We calculated the mean nearest-neighbour distance, Fermi velocity, density of states near the Fermi level and formation energy of 11 crystals of space group P-3m1 with r2SCAN, using the unnamed code, and the results are listed below.

```
crystal  mean nearest-neighbour distance (Å)  mean Fermi velocity (×10⁵ m/s)  DOS within 0.2 eV of the Fermi level (states/eV per atom)  formation energy (eV/atom)
AgAu3                                   2.89                           13.43                                                       0.27                       −0.03
InAg2Au                                 2.89                           11.08                                                       0.28                        0.01
Al3Ag                                   2.83                           11.04                                                       0.32                        0.01
PtAs2                                   2.53                           10.58                                                       0.41                       −0.20
In2CuAu                                 2.67                           10.33                                                       0.42                       −0.16
AgSn3                                   3.09                            9.68                                                       0.47                        0.24
NiSn2                                   2.59                            9.62                                                       0.39                        0.05
AgPtBi2                                 2.85                            7.87                                                       0.34                       −0.14
Zr2CN                                   2.32                            5.36                                                       0.30                       −1.37
CoNiAs2                                 2.40                            4.63                                                       0.62                       −0.24
ScTa                                    3.01                            2.27                                                       1.09                        0.23
```

On the whole, a larger mean nearest-neighbour distance goes with a higher formation energy in this table. Expect some exceptions. An example that breaks the pattern: AgAu3 (mean nearest-neighbour distance 2.89 Å, formation energy −0.03 eV/atom) and NiSn2 (mean nearest-neighbour distance 2.59 Å, formation energy 0.05 eV/atom). Although the mean nearest-neighbour distance of AgAu3 is larger, its formation energy is lower. AgSn3 comes out on top in mean nearest-neighbour distance, at 3.09 Å, while Zr2CN sits at the bottom with 2.32 Å.